Computed formation energy, lattice parameter a and density for a set of crystals of space group P1 that contain tin

The following values of formation energy, lattice parameter a and density for 8 crystals of space group P1 that contain tin are calculated, not measured. The calculations used SevenNet-0 as implemented in SevenNet.

```
crystal        formation energy (eV/atom)  a (Å)  density (g/cm³)
Li4Mg2Sn2SeS7                     -1.0381   6.55            2.746
CaCuAuSn2                         -0.4151   4.98            7.639
Si2GeSn3S12                       -0.3734   6.03            3.115
MgSi2Ge2Sn3N8                     -0.3193   5.23            5.373
Si2GeSn3Se12                      -0.3029   6.36            4.394
Zn4Sn4Sb2AsP5                     -0.1590   7.21            4.914
SiGe4SnN8                         -0.1411   6.00            5.466
Si3Ge2Sn3                          0.2298   6.21            4.943
```

Crystals with a higher density generally have a smaller lattice parameter a, though not without exception. Compare Zn4Sn4Sb2AsP5 and Si2GeSn3S12: the density is higher for Zn4Sn4Sb2AsP5 (4.914 g/cm³ as opposed to 3.115 g/cm³), yet the lattice parameter a of Zn4Sn4Sb2AsP5 is larger, at 7.21 Å against 6.03 Å. The lattice parameter a ranges from 4.98 Å for CaCuAuSn2 to 7.21 Å for Zn4Sn4Sb2AsP5.